**Table of Fermi velocity and density of states near the Fermi level for crystals of space group P4_2/mmc**

The Fermi velocity and density of states near the Fermi level below were calculated for 6 crystals of space group P4_2/mmc with LDA, using CP2K. Relaxation of the structures was done earlier with PBE, not with the method used here. The mean atomic mass is not a calculated result but follows from the formula.

\begin{tabular}{lrrr}
\hline
crystal & mean Fermi velocity (×10⁵ m/s) & DOS within 0.2 eV of the Fermi level (states/eV per atom) & mean atomic mass (u) \\
\hline
FeO & 1.78 & 1.03 & 35.9 \\
TiH & 2.41 & 0.60 & 24.4 \\
ZrH & 3.52 & 0.55 & 46.1 \\
MoH & 4.97 & 0.55 & 48.5 \\
GeH & 11.09 & 0.30 & 36.8 \\
SnH & 11.10 & 0.31 & 59.9 \\
\hline
\end{tabular}

In most cases, a crystal with a higher Fermi velocity has a lower density of states near the Fermi level. Compare SnH and GeH: the Fermi velocity of SnH is higher (11.10 ×10⁵ m/s against 11.09 ×10⁵ m/s), but its density of states near the Fermi level is higher (0.31 states/eV per atom against 0.30 states/eV per atom).